### Calculated bulk modulus and Fermi velocity of crystals that contain titanium

The table below lists the bulk modulus and Fermi velocity of 15 crystals that contain titanium, as they were calculated with LDA in GPAW.

```
crystal,structure,bulk modulus (GPa),mean Fermi velocity (×10⁵ m/s)
TiSi,rock salt,130,3.58
TiAlCu,I4mm,144,2.96
TiTaGe2,Amm2,165,5.68
TiGaCu2,Heusler,168,5.21
TiTaCu2,Heusler,189,2.15
TiNi,CsCl type,193,3.57
TiMo,CsCl type,196,4.44
TiB,rock salt,196,5.83
Ti2MnCr,Heusler,201,3.41
TiTaMo2,Heusler,225,5.23
TiTaRuW,F-43m,261,4.88
TiOs,CsCl type,282,7.84
HfTiN2,P4/mmm,309,7.80
TiN,rock salt,322,7.41
TiTaC2,P4/mmm,325,6.86
```

The highest bulk modulus in the table was that of TiTaC2, 325 GPa, and the lowest was that of TiSi, 130 GPa. Crystals with a higher bulk modulus tended to have a higher Fermi velocity as well. One exception was Ti2MnCr: its bulk modulus was higher than that of TiTaGe2 (201 GPa against 165 GPa), yet its Fermi velocity, 3.41 ×10⁵ m/s, was lower than the 5.68 ×10⁵ m/s of TiTaGe2. Averaged over the 3 crystals that contain copper, the bulk modulus came to 167 GPa, against 234 GPa for the remaining crystals.